### Calculated lattice parameter a, entropy at 298 K and density of crystals with the Heusler structure

The table lists the lattice parameter a, entropy at 298 K and density of 11 crystals with the Heusler structure, calculated with PET-OMAD-S in UPET.

| crystal | a (Å) | entropy at 298 K (J/(K·mol of atoms)) | density (g/cm³) |
|---|---|---|---|
| AlGaCo2 | 5.6598 | 24.9 | 7.86 |
| HfAlNi2 | 6.0247 | 34.0 | 9.81 |
| ScAlCu2 | 6.1268 | 32.3 | 5.75 |
| LiAlAg2 | 6.2374 | 33.3 | 6.83 |
| LiAg2Ge | 6.2945 | 39.7 | 7.86 |
| LiHfPd2 | 6.2946 | 36.5 | 10.61 |
| LuNi2Sn | 6.3164 | 41.0 | 10.83 |
| LuInCu2 | 6.4725 | 42.5 | 10.21 |
| MgScAu2 | 6.5980 | 40.9 | 10.71 |
| ScInAu2 | 6.6821 | 46.7 | 12.33 |
| Sc2ZnCd | 6.8020 | 38.1 | 5.65 |

The density ranges from 5.65 g/cm³ for Sc2ZnCd to 12.33 g/cm³ for ScInAu2. As a rule, though not always, a higher entropy at 298 K comes with a higher density. Sc2ZnCd and AlGaCo2 run against this trend. The entropy at 298 K of Sc2ZnCd is higher (38.1 J/(K·mol of atoms) versus 24.9 J/(K·mol of atoms)), while its density is lower (5.65 g/cm³ versus 7.86 g/cm³). Crystals that contain aluminium, of which there are 4, have a mean density of 7.56 g/cm³. The rest average 9.74 g/cm³.